## Crystals that contain gallium and their computed maximum zone-centre phonon frequency without LO shift, transverse speed of sound, volume per atom and formation energy

For 15 crystals that contain gallium, we calculated maximum zone-centre phonon frequency without LO shift, transverse speed of sound, volume per atom and formation energy with PET-MAD-S 1.6 as implemented in UPET, and the results are collected below.

| crystal | structure | max. phonon at Γ, no LO shift (cm⁻¹) | transverse speed of sound (km/s) | volume per atom (Å³) | formation energy (eV/atom) |
|---|---|---|---|---|---|
| Al3Ga4P7 | R3m | 473 | 3.79 | 20.352 | -0.615 |
| GaP | zinc blende | 350 | 3.47 | 20.221 | -0.521 |
| Ga5InP6 | P3m1 | 390 | 3.26 | 21.112 | -0.476 |
| Ga3In2P5 | Cm | 366 | 3.07 | 22.292 | -0.443 |
| GaIn5P6 | P3m1 | 361 | 2.66 | 24.807 | -0.372 |
| Al2GaBiAs2 | I-4m2 | 345 | 2.57 | 25.753 | -0.304 |
| GaInAsN | Pm | 580 | 2.56 | 18.813 | -0.112 |
| Ga2In3As5 | Imm2 | 246 | 2.37 | 26.100 | -0.392 |
| Al2GaIn5Sb2As6 | Pm | 361 | 2.31 | 27.736 | -0.352 |
| GaBiN2 | R-3m | 535 | 2.24 | 12.779 | 0.470 |
| GaIn2BiP2 | P3m1 | 337 | 2.21 | 27.596 | -0.242 |
| Ga2InSb3 | I-4m2 | 212 | 2.14 | 30.902 | -0.222 |
| GaIn3Sb3As | Pmm2 | 221 | 2.07 | 31.705 | -0.243 |
| GaSb | I-4m2 | 143 | 2.07 | 23.438 | 0.064 |
| GaSb | rock salt | 105 | 1.83 | 23.634 | 0.063 |

There is a clear tendency in the table for a higher formation energy to come with a lower transverse speed of sound. The tendency does not hold for GaBiN2 and GaIn3Sb3As. The formation energy is 0.470 eV/atom for GaBiN2 and -0.243 eV/atom for GaIn3Sb3As, while the transverse speed of sound is 2.24 km/s and 2.07 km/s respectively, so the transverse speed of sound of GaBiN2 is higher. Ga2In3As5 and Al2GaBiAs2 form one more exception. Although Al2GaBiAs2 has the higher formation energy (-0.304 eV/atom, compared with -0.392 eV/atom for Ga2In3As5), the transverse speed of sound of Al2GaBiAs2 is higher, at 2.57 km/s against 2.37 km/s. Among the crystals that contain phosphorus, 6 in number, the mean transverse speed of sound is 3.08 km/s. For the other crystals it is 2.24 km/s. Of all entries, Al3Ga4P7 has the highest transverse speed of sound, at 3.79 km/s, and GaSb (rock salt) the lowest, at 1.83 km/s.

These calculations say nothing about whether every crystal here can actually be made. Some are known only on paper.